## The change in volume per atom and distance to the site's neighbours of point defects in crystals that contain germanium

The table lists the change in volume per atom and distance to the site's neighbours of 14 point defects in crystals that contain germanium, calculated with PBEsol in VASP.

| crystal | crystal structure | defect | change in volume (%) | mean distance to neighbours (Å) |
|---|---|---|---|---|
| NiRuGe2 | Pmn2_1 | Ir-doped, cell of 32 atoms | 0.3 | 2.49 |
| Nb3Ge | Pm-3n | 12.5% Sb | 1.1 | 2.92 |
| Si3Ge4Sn | Amm2 | 6.25% Sb, +2.4% biaxial strain in the (001) plane | 0.6 | 2.67 |
| GeS | R3m | 6.25% Sb | 1.6 | 2.76 |
| GeTe | R3m | 6.25% Au, −1.6% biaxial strain in the (0001) plane | -1.1 | 2.92 |
| Mg2Ge | antifluorite | Sn-doped, cell of 24 atoms | 2.3 | 2.84 |
| GeN2 | Pa-3 | As-doped, cell of 24 atoms | 2.4 | 2.09 |
| TiNbGe4 | F222 | 25% Ta | 0.0 | 2.78 |
| Si2GeN4 | Imma | 12.5% C | 2.1 | 1.94 |
| SiGe2 | P3m1 | 12.5% In | 3.7 | 2.59 |
| CdGeAs2 | I-42d | 12.5% Ga | -0.4 | 2.51 |
| Ca2Pd3Ge | R-3m | 12.5% Zr | -1.3 | 3.14 |
| SiGe | R-3m | Sn-doped, cell of 32 atoms | 1.5 | 2.55 |
| Si9Ge | Imm2 | B-doped, cell of 30 atoms | -3.2 | 2.06 |

Comparing the change in volume per atom with the distance to the site's neighbours, no clear pattern appears in these data.